Here we look at 6 crystals of space group I4/mcm that contain antimony. The table shows their band gap and volume per atom. We calculated these values with PBE, using VASP 6.6.1. One column is different from the others. The mean atomic mass comes from the formula, not from the calculations.

```
crystal	band gap (eV)	volume per atom (Å³)	mean atomic mass (u)
Ti5CoSb2	0.00	17.4	68
TiSb2	0.00	21.9	97
CrSb2	0.00	20.5	99
Ba4NaSb3O	0.61	36.0	106
KBa4Sb3O	1.02	37.5	108
RbBa4Sb3O	0.95	37.9	113
```

The table contains 3 crystals that contain oxygen. For these, the mean band gap comes to 0.86 eV. For all others it comes to 0.00 eV. A pattern appears when we sort by band gap. As the band gap becomes larger, the volume per atom mostly becomes larger. Some crystals may break the pattern. Be careful with this trend. For KBa4Sb3O, the band gap is 1.02 eV and the volume per atom is 37.5 Å³. For RbBa4Sb3O, the band gap is 0.95 eV and the volume per atom is 37.9 Å³. Here the larger band gap comes with a volume per atom that is smaller.